### Calculated density and mean nearest-neighbour distance of crystals that contain aluminium

In the table below are the density and mean nearest-neighbour distance of 11 crystals that contain aluminium. These values were not taken from elsewhere but calculated by us with rigid-ion Morse in LAMMPS. The mean atomic mass in the table is not a result of the calculations but follows directly from the formula.

```
crystal	structure	density (g/cm³)	mean atomic mass (u)	mean nearest-neighbour distance (Å)
BaZrAl2O6	Imm2	5.7	37.9	1.982
AlFe3O6	R3	5.3	29.1	1.871
Zn2Al2O5	P6_3/mmc	4.9	29.4	1.894
ScZn2Al3O8	R-3m	4.6	27.5	1.939
CrAl3O6	R3	4.4	22.9	1.826
Al4GeO8	C2/m	4.1	23.7	1.759
LiZr2AlO6	P4/mmm	3.8	31.2	2.196
LiAlO2	I4_1/amd	3.5	16.5	1.874
MgAl2O4	I4/mmm	3.4	20.3	1.706
LiAlO2	P3m1	2.8	16.5	1.752
Ca4Al6O13	I-43m	2.6	23.1	1.851
```

In most cases, the crystals whose density is higher are also those whose mean atomic mass is higher. The comparison between ScZn2Al3O8 and LiZr2AlO6 runs the other way. Although the density of ScZn2Al3O8 is higher, at 4.6 g/cm³ against 3.8 g/cm³, its mean atomic mass is lower, at 27.5 u against 31.2 u. In spite of its heavier atoms, LiZr2AlO6 is less dense than ScZn2Al3O8, and this is explained by the larger volume per atom of LiZr2AlO6: 13.518 Å³, while that of ScZn2Al3O8 is 9.999 Å³. Because density equals mean atomic mass over volume per atom, this is sufficient to reverse the order set by the masses. Another pair that departs from the tendency is LiAlO2 (I4_1/amd) and Ca4Al6O13. Although the density of LiAlO2 (I4_1/amd) is higher, at 3.5 g/cm³ compared with 2.6 g/cm³, its mean atomic mass is lower, with 16.5 u against 23.1 u for Ca4Al6O13. Although the atoms of Ca4Al6O13 are heavier, it is the less dense of the two because they take up more room, with a volume per atom of 14.611 Å³ against 7.787 Å³ for LiAlO2 (I4_1/amd). Since density is the mean atomic mass divided by the volume per atom, the larger volume accounts for the result. Taking the mean density separately, we obtain 3.4 g/cm³ for the 3 crystals that contain lithium and 4.4 g/cm³ for all others.